Crystals of space group Amm2 that contain tellurium and their density, lattice parameter b, volume per atom and formation energy

The table below holds 7 crystals of space group Amm2 that contain tellurium. Its columns give the density, lattice parameter b, volume per atom and formation energy. The values come from calculations with PBE+D3(BJ) in GPAW 26.7.0.

```
crystal  density (g/cm³)   b (Å)  volume per atom (Å³)  formation energy (eV/atom)
LaCeTe6              7.2  4.3560                  30.3                      −1.051
LaYTe6               6.9  4.3175                  29.9                      −1.032
LaLuTe6              7.6  4.3174                  29.6                      −0.965
BaZrTe6              6.8  4.3163                  30.2                      −0.707
SrZrTe6              6.8  4.2915                  29.0                      −0.709
SrHfTe6              7.4  4.2560                  29.0                      −0.651
ScVTe10              6.2  3.8628                  30.7                      −0.286
```

- The range of the lattice parameter b runs from 3.8628 Å for ScVTe10 to 4.3560 Å for LaCeTe6.
- Look at the lattice parameter b and the formation energy side by side. Where the lattice parameter b is larger, the formation energy is mostly lower.
- An exception appears with BaZrTe6 and SrZrTe6. Of the two, BaZrTe6 has the larger lattice parameter b: 4.3163 Å versus 4.2915 Å. Its formation energy, however, is higher: −0.707 eV/atom versus −0.709 eV/atom.
- For LaYTe6 and BaZrTe6, the lattice parameter b nearly matches, at 4.3175 Å and 4.3163 Å. The formation energy clearly does not, at −1.032 eV/atom and −0.707 eV/atom.
- Among the crystals that contain lanthanum, 3 in all, the mean lattice parameter b is 4.3303 Å. Among the remaining ones it is 4.1817 Å.